I ran 15 crystals that contain hafnium through GPAW 26.7.0 at the PBEsol level. The table gives their band gaps. I didn't relax the structures with the method used here. They had been relaxed with r2SCAN+D3(BJ) beforehand. The mean atomic mass isn't a calculated result. It follows from the formula.

```
crystal              band gap (eV)  mean atomic mass (u)
ZrHfS4 (P1)                  0.773                    66
HfSnSeS3 (C2/m)              0.000                    79
Hf2CS2 (I4/mmm)              0.000                    87
Hf2SeS3 (P-3m1)              0.664                    89
Hf2SnS6 (C2/m)               0.644                    74
ZrHfS4 (P-1)                 0.771                    66
Hf3Ta2Te2Se8 (P3m1)          0.000                   119
ZrHfCl8 (P2)                 3.522                    55
HfSeS (C2/m)                 0.487                    97
Zr2HfTaSe8 (C2/m)            0.000                    98
ZrHf2Se4S2 (Cm)              0.487                    92
HfSeS (Cm)                   0.623                    97
HfSn3Se2S6 (C2/m)            0.459                    74
ZrHfS4 (C2/m)                0.768                    66
HfS3 (P2_1/m)                0.949                    69
```

There is a rough inverse trend. A larger band gap mostly comes with a lower mean atomic mass. It doesn't hold for every pair. HfSeS (Cm) has a band gap of 0.623 eV and HfSnSeS3 one of 0.000 eV. Still, the mean atomic mass of HfSeS (Cm) (97 u) is higher than that of HfSnSeS3 (79 u). Likewise for Hf2SeS3 and HfSn3Se2S6. For Hf2SeS3 the band gap is 0.664 eV, for HfSn3Se2S6 it is 0.459 eV. So Hf2SeS3 has the larger band gap. But the mean atomic mass of Hf2SeS3 (89 u) is higher than that of HfSn3Se2S6 (74 u).